Set: 7 crystals of space group Immm. Quantities: volume per atom, density and lattice parameter b. Source: MEAM calculations in LAMMPS.

```
crystal	volume per atom (Å³)	density (g/cm³)	b (Å)
Al6Co	15.1	3.5	3.8107
VPt2	14.4	17.0	3.8448
Cu2Pt	13.0	13.7	3.6332
Fe3Ni2	11.6	8.2	3.7011
FeCo4	11.2	8.6	3.6174
Co2Ni3	11.0	8.9	3.5414
Co2Ni5	11.0	8.9	3.5362
```

A larger lattice parameter b usually goes with a larger volume per atom in this table. VPt2 goes against this. Its lattice parameter b is larger than that of Al6Co (3.8448 Å against 3.8107 Å). Yet its volume per atom is smaller (14.4 Å³ against 15.1 Å³). Split the table by whether the crystals contain nickel. The 3 that do have a mean volume per atom of 11.2 Å³. The others have 13.4 Å³.